Table 1 gives calculated values of density, transverse speed of sound, formation energy and volume per atom for 12 crystals that contain indium. The calculations used SevenNet-l3i5+D3(BJ) and were run in SevenNet 0.13.0.

```
crystal	density (g/cm³)	transverse speed of sound (km/s)	formation energy (eV/atom)	volume per atom (Å³)
YGaIn4N6 (P3)	6.4	2.728	-0.372	15.3
InBN2 (P-4m2)	6.3	3.954	-0.081	10.1
YInO3 (R32)	6.0	3.042	-2.595	13.9
ScGaIn2O6 (P-3m1)	5.9	3.250	-2.173	12.4
NbInGe2O8 (I-4m2)	5.7	3.486	-1.855	11.7
GaIn5Sb6 (Cm)	5.6	1.482	-0.040	34.0
Mg2In2O5 (C2/m)	5.5	3.296	-2.074	12.0
GaIn5As6 (Cm)	5.5	2.014	-0.189	27.6
GaInAs2 (P3m1)	5.4	2.128	-0.215	25.7
In3As2P (C2)	5.3	2.184	-0.182	27.6
YAl2Ga2InN6 (C2)	5.2	3.327	-0.882	12.8
ScAl2InO6 (P-3m1)	4.8	4.389	-2.849	10.7
```

Across the table, the transverse speed of sound is highest for ScAl2InO6 and lowest for GaIn5Sb6. The two values are 4.389 km/s and 1.482 km/s. Where the transverse speed of sound is higher, the volume per atom is usually smaller.

In3As2P runs against this tendency when compared with GaInAs2. Its transverse speed of sound is higher, with 2.184 km/s as opposed to 2.128 km/s. Its volume per atom, however, is larger, with 27.6 Å³ as opposed to 25.7 Å³. Crystals that contain arsenic number 3 in this table. Their mean transverse speed of sound is 2.109 km/s, compared with 3.217 km/s for the others.